Here are 11 crystals of four elements together with their density and effective hole mass. These values are calculated, not measured: the method is PBEsol, and the program is VASP 6.6.1.

| crystal | structure | density (g/cm³) | hole mass (mₑ) |
|---|---|---|---|
| Hf2ZnGeO6 | R3 | 8.16 | 1.9 |
| ZrGa2PbO6 | R32 | 7.87 | 1.4 |
| NaLaHf2O6 | I-42m | 7.81 | 1.1 |
| Mg3Hg3Se2S4 | Cm | 6.36 | 0.5 |
| ZrZn2GeO6 | R3 | 6.12 | 3.5 |
| ScInCdO4 | R3m | 5.82 | 2.1 |
| Zn2Al3InO8 | R-3m | 5.25 | 1.8 |
| AuCSN | P6_3mc | 5.14 | 0.6 |
| Mg2InAgSe4 | I-42m | 4.56 | 0.3 |
| Al4In2As5P | Pm | 4.27 | 0.2 |
| Cs2BaV4O12 | P4/mmm | 3.60 | 2.8 |

If we sort by density, Hf2ZnGeO6 comes out on top with 8.16 g/cm³ and Cs2BaV4O12 ends up last with 3.60 g/cm³. There is no obvious tendency linking effective hole mass and density among these crystals. Splitting the table helps here. The 4 crystals that contain indium average 4.97 g/cm³ in density, while the rest average 6.44 g/cm³. These calculations say nothing about whether each crystal can be made, and a few exist only on paper.